Below, 12 films that contain carbon are listed together with their mean nearest-neighbour distance and surface energy. All values were obtained from calculations with PET-MAD-S 1.6+D3(BJ) in UPET.

```
crystal          crystal structure    film  mean nearest-neighbour distance (Å)  surface energy (J/m²)
TiSiC2(11-20)                  R3m   9.5 Å                                1.884                   2.34
VAlC2(11-20)                   R3m   4.9 Å                                1.846                   2.29
Al4C3(11-20)                  R-3m   8.3 Å                                1.946                   2.26
HfSiC2(11-20)                 P3m1   4.9 Å                                1.936                   2.14
MgAl2C2(10-11)               P-3m1   5.2 Å                                2.058                   1.78
Al2CS(11-20)                  P3m1   5.2 Å                                1.986                   1.52
Si2CN4(100)                   Aea2  11.1 Å                                1.474                   1.51
BaMgC2O6(11-20)               R-3m   7.6 Å                                1.491                   1.07
In2CS(11-20)                  P3m1   5.7 Å                                2.239                   1.07
CaC2(010)                     C2/c   4.1 Å                                1.640                   0.97
Na2PdC2(11-20)               P-3m1   4.5 Å                                1.865                   0.59
Sc2SeC(11-20)                 P3m1   3.8 Å                                2.358                   0.40
```

With 2.358 Å, the mean nearest-neighbour distance of Sc2SeC(11-20) is the largest in the table. That of Si2CN4(100), 1.474 Å, is the smallest. In the present data, the surface energy and the mean nearest-neighbour distance are not related in any evident way.